Below are the defect formation energy, outward shift of the neighbours and maximum shift of a host atom of 8 point defects in crystals that contain carbon. All values come from calculations with PBEsol in VASP 6.6.1.

```
crystal     crystal structure                                                                     defect  defect formation energy (eV)  mean outward shift of neighbours (Å)  max. shift of a host atom (Å)
Al8BC5                   R-3m                           C-on-Al antisite (site 3 of 4), cell of 42 atoms                         2.935                                 −0.25                          0.417
Si3Sn2C5                  R3m                           C-on-Si antisite (site 2 of 3), cell of 30 atoms                         4.656                                 −0.22                          0.262
SiC3                    P-4m2  C-on-Si antisite, +1% biaxial strain in the (001) plane, cell of 32 atoms                         0.126                                 −0.21                          0.213
SrMg2CS                  P3m1                                                S vacancy, cell of 29 atoms                         4.052                                 −0.06                          0.178
B4C                      R-3m                                  B vacancy (next to 6 B), cell of 29 atoms                         5.016                                  0.04                          0.166
TaNb2CN2                 P3m1                                               Ta vacancy, cell of 23 atoms                         4.466                                  0.11                          0.131
Si4Ge2SnC3               P3m1                          Si-on-Ge antisite (site 2 of 2), cell of 30 atoms                        −0.229                                 −0.03                          0.034
ZrHf2C3                 P-3m1                                        Zr-on-Hf antisite, cell of 24 atoms                         0.215                                  0.01                          0.013
```

Crystals with a larger maximum shift of a host atom tend to have a smaller outward shift of the neighbours, though not without exception. Compare the B vacancy in B4C with the Si-on-Ge antisite in Si4Ge2SnC3: the maximum shift of a host atom is larger for the B vacancy in B4C (0.166 Å) than for the Si-on-Ge antisite in Si4Ge2SnC3 (0.034 Å), while the outward shift of the neighbours of the B vacancy in B4C (0.04 Å) is larger than that of the Si-on-Ge antisite in Si4Ge2SnC3 (−0.03 Å). This is an exception to the tendency.

Each defect is neutral, and its energy is counted for atoms exchanged with the pure elements.